The table gives density and lattice parameter a of 7 crystals of space group P3 that contain oxygen. These are calculated values, obtained with PET-OMAD-S in UPET. The mean atomic mass is not a calculated result. It follows from the formula. Not every crystal here is known to be possible to make. Some exist only on paper. Calculations of this kind do not settle that.

\begin{tabular}{lrrr}
\hline
crystal & density (g/cm³) & mean atomic mass (u) & a (Å) \\
\hline
TiSi2GeO8 & 2.352 & 25.39 & 5.24 \\
Si3GeO8 & 2.417 & 23.74 & 5.08 \\
ZrSi2GeO8 & 2.563 & 29.00 & 5.29 \\
Si3SnO8 & 2.606 & 27.58 & 5.19 \\
Si2GeCO8 & 2.714 & 22.40 & 4.75 \\
HfSi2GeO8 & 3.212 & 36.27 & 5.30 \\
WSi2GeO8 & 3.292 & 36.72 & 5.25 \\
\hline
\end{tabular}

The trend is positive. Crystals whose mean atomic mass is higher usually show a larger lattice parameter a. Si3SnO8 and TiSi2GeO8 go against this. Si3SnO8 has the higher mean atomic mass (27.58 u against 25.39 u), yet its lattice parameter a is smaller: 5.19 Å against 5.24 Å. The series TiSi2GeO8 5.24 Å, ZrSi2GeO8 5.29 Å, HfSi2GeO8 5.30 Å replaces one element by the next one down its group. Each step raises the lattice parameter a.